## Crystals that contain antimony: volume per atom, minimum optical phonon frequency and maximum zone-centre phonon frequency without LO shift

For 7 crystals that contain antimony, we calculated the volume per atom, minimum optical phonon frequency and maximum zone-centre phonon frequency without LO shift with SevenNet-l3i5, using SevenNet 0.13.0. The results are collected in the table below.

```json
[
  {"crystal": "Fe2BiSbO6 (R3)", "volume per atom (Å³)": 12.271, "min. optical phonon at Γ (cm⁻¹)": 91.0, "max. phonon at Γ, no LO shift (cm⁻¹)": 695.53},
  {"crystal": "NiSb (NiAs type)", "volume per atom (Å³)": 17.515, "min. optical phonon at Γ (cm⁻¹)": 107.3, "max. phonon at Γ, no LO shift (cm⁻¹)": 234.20},
  {"crystal": "Cu3SbS4 (I-42m)", "volume per atom (Å³)": 19.823, "min. optical phonon at Γ (cm⁻¹)": 59.9, "max. phonon at Γ, no LO shift (cm⁻¹)": 305.64},
  {"crystal": "Ga4SbAs3 (Amm2)", "volume per atom (Å³)": 25.186, "min. optical phonon at Γ (cm⁻¹)": 58.1, "max. phonon at Γ, no LO shift (cm⁻¹)": 214.95},
  {"crystal": "LaMoSb3 (Pbcm)", "volume per atom (Å³)": 26.126, "min. optical phonon at Γ (cm⁻¹)": 28.5, "max. phonon at Γ, no LO shift (cm⁻¹)": 200.32},
  {"crystal": "YSbTeSe (R3m)", "volume per atom (Å³)": 29.451, "min. optical phonon at Γ (cm⁻¹)": 36.6, "max. phonon at Γ, no LO shift (cm⁻¹)": 163.52},
  {"crystal": "K3Sb (P6_3/mmc)", "volume per atom (Å³)": 44.043, "min. optical phonon at Γ (cm⁻¹)": 30.9, "max. phonon at Γ, no LO shift (cm⁻¹)": 123.24}
]
```

The volume per atom ranges from 12.271 Å³ for Fe2BiSbO6 to 44.043 Å³ for K3Sb. As a rule, the volume per atom tends to be smaller where the maximum zone-centre phonon frequency without LO shift is higher. Against the tendency, the volume per atom of Cu3SbS4 is larger than that of NiSb (19.823 Å³ against 17.515 Å³), even though Cu3SbS4 has the higher maximum zone-centre phonon frequency without LO shift (305.64 cm⁻¹ against 234.20 cm⁻¹).